Below are 6 films with (11-20) faces that contain phosphorus with their minimum direct gap and ionisation energy. All values come from PBE+D3 calculations run in SIESTA. Before these calculations, all structures had been relaxed with PBEsol.

```
crystal            crystal structure   film  minimum direct gap (eV)  ionisation energy (eV)
GaInP2(11-20)                   P3m1  6.0 Å                    1.402                    5.43
Al3AsP2(11-20)                  P3m1  9.8 Å                    1.022                    5.37
AlGa2AsP2(11-20)                P3m1  7.8 Å                    1.506                    5.26
Ga5AsP4(11-20)                   R3m  7.8 Å                    1.646                    5.19
Al4GaSb3P2(11-20)                R3m  4.2 Å                    1.676                    5.16
GaIn3P4(11-20)                   R3m  8.2 Å                    1.641                    5.13
```

There is a general tendency for the minimum direct gap to be smaller in crystals where the ionisation energy is higher. GaInP2(11-20) and Al3AsP2(11-20) break the pattern. GaInP2(11-20) has the higher ionisation energy, 5.43 eV to 5.37 eV, but its minimum direct gap is larger, 1.402 eV to 1.022 eV. The ionisation energy is highest for GaInP2(11-20) and lowest for GaIn3P4(11-20), with values of 5.43 eV and 5.13 eV.